**Comparison of shear modulus, elastic constant C12 and elastic constant C11 across crystals of space group P-6m2**

Each row gives the calculated shear modulus, elastic constant C12 and elastic constant C11 for one of 14 crystals of space group P-6m2. The calculations used PET-OMat-S, run in UPET.

\begin{tabular}{lrrr}
\hline
crystal & shear modulus (GPa) & C12 (GPa) & C11 (GPa) \\
\hline
NbCr4MoC6 & 230.64 & 155 & 581.1 \\
Nb4VN5 & 204.91 & 172 & 575.1 \\
TaFeN2 & 73.48 & 178 & 510.4 \\
NiRu2Mo & 103.88 & 176 & 379.6 \\
Co2NiSiGe & 66.35 & 180 & 270.1 \\
Hf4AlInC2 & 90.70 & 66 & 265.9 \\
ScMn6Si3Sn3 & 77.05 & 69 & 227.0 \\
Cr3Ge2 & 66.21 & 97 & 212.2 \\
InNi4Sb & 30.91 & 169 & 211.1 \\
DyFePd4 & 41.85 & 98 & 177.9 \\
CdNi6Hg2Pb3 & 36.71 & 76 & 157.1 \\
Sc2Mn2N3Cl3 & 21.73 & 85 & 142.4 \\
Pb3Te2Se & 13.90 & 33 & 50.5 \\
Rb2HfCdTe4 & 3.75 & 27 & 29.9 \\
\hline
\end{tabular}

Crystals with a higher shear modulus tend to have a higher elastic constant C11 as well. The trend does not hold for Hf4AlInC2 against TaFeN2. Although Hf4AlInC2 has a higher shear modulus, 90.70 GPa compared with 73.48 GPa, its elastic constant C11 of 265.9 GPa is lower than the 510.4 GPa of TaFeN2. NbCr4MoC6 shows the highest shear modulus of the set, 230.64 GPa, and Rb2HfCdTe4 the lowest, 3.75 GPa.